UPET calculations at the PET-MAD-S 1.6 level were carried out for 18 crystals that contain zirconium, and the resulting Poisson's ratio, elastic constant C44 and elastic constant C33 are tabulated below.

\begin{tabular}{lrrrr}
\hline
crystal & structure & Poisson's ratio & C44 (GPa) & C33 (GPa) \\
\hline
ZrNbCN & P3m1 & 0.243 & 139.58 & 565.90 \\
ZrTaNb2N4 & P-6m2 & 0.204 & 170.59 & 550.07 \\
Zr3HfN4 & P-6m2 & 0.209 & 144.37 & 523.23 \\
ZrTaN2 & P-6m2 & 0.189 & 176.40 & 519.17 \\
ZrHf5N6 & P-62m & 0.177 & 155.75 & 512.41 \\
ZrHfN2 & P4mm & 0.245 & 98.60 & 484.29 \\
Zr2HfN3 & I4/mmm & 0.241 & 100.81 & 475.98 \\
ZrHf2Nb2N5 & I4mm & 0.304 & 54.55 & 472.66 \\
ZrV3C4 & R-3m & 0.212 & 196.15 & 429.23 \\
Zr2VCN2 & P3m1 & 0.235 & 171.19 & 401.06 \\
Zr2MoCN2 & P3m1 & 0.288 & 144.98 & 392.05 \\
ZrNbRuC & P-6m2 & 0.345 & 35.16 & 389.66 \\
Zr3NbB8 & P6/mmm & 0.127 & 225.55 & 349.01 \\
Zr2RuB & P6\_3/mmc & 0.307 & 70.56 & 266.75 \\
Zr2RuSi & P6\_3/mmc & 0.392 & 75.43 & 218.94 \\
ZrAg5 & P4/mmm & 0.350 & 55.32 & 115.96 \\
Zr4SeS7 & R3m & 0.228 & 26.43 & 91.44 \\
KZrPBr2 & P-6m2 & 0.366 & 19.52 & 66.30 \\
\hline
\end{tabular}

Crystals with a higher Poisson's ratio tend to have a lower elastic constant C44. An exception is formed by Zr2MoCN2 and Zr4SeS7: the Poisson's ratio of Zr2MoCN2 (0.288) is higher than that of Zr4SeS7 (0.228), yet its elastic constant C44 (144.98 GPa) is higher than that of Zr4SeS7 (26.43 GPa).